## Films that contain nitrogen: calculated ionisation energy, minimum direct gap and electron affinity

Listed below are 10 films that contain nitrogen together with their ionisation energy, minimum direct gap and electron affinity, as calculated with LDA using VASP. Before these calculations, all structures were relaxed with HSE06.

```
crystal	crystal structure	film	ionisation energy (eV)	minimum direct gap (eV)	electron affinity (eV)
CdGeN2(010)	Pna2_1	13.7 Å	6.029	1.10	5.041
Zn2GaNO2(100)	Cmc2_1	14.4 Å	5.918	1.31	4.609
CdSiN2(010)	Pna2_1	16.7 Å	5.918	1.82	4.391
SiGeN2O(010)	Cc	11.3 Å	6.840	2.56	4.352
GeN2(001)	Pa-3	11.7 Å	5.327	1.85	4.024
Mg3BN3(110)	P4/mmm	6.5 Å	4.188	1.12	3.571
CdCN2(11-20)	R-3m	15.9 Å	5.264	2.16	3.169
ZrZnN2(11-20)	P3m1	9.8 Å	4.724	2.33	2.559
ScBN2(11-20)	P3m1	4.6 Å	3.570	1.27	2.304
Ca2PN3(001)	Cmce	5.6 Å	4.413	2.17	2.246
```

The highest ionisation energy in the table belongs to SiGeN2O(010) (6.840 eV), the lowest to ScBN2(11-20) (3.570 eV). The table shows a tendency for the ionisation energy to be higher in crystals whose electron affinity is larger. The trend does not hold for Zn2GaNO2(100) and SiGeN2O(010). Although the electron affinity of Zn2GaNO2(100) is larger, at 4.609 eV compared with 4.352 eV, its ionisation energy is lower: 5.918 eV against 6.840 eV. Mg3BN3(110) and ZrZnN2(11-20) form a further exception: the larger electron affinity belongs to Mg3BN3(110) (3.571 eV compared with 2.559 eV), yet its ionisation energy is lower (4.188 eV compared with 4.724 eV). The 3 crystals that contain germanium have a mean ionisation energy of 6.065 eV, while the others average 4.856 eV.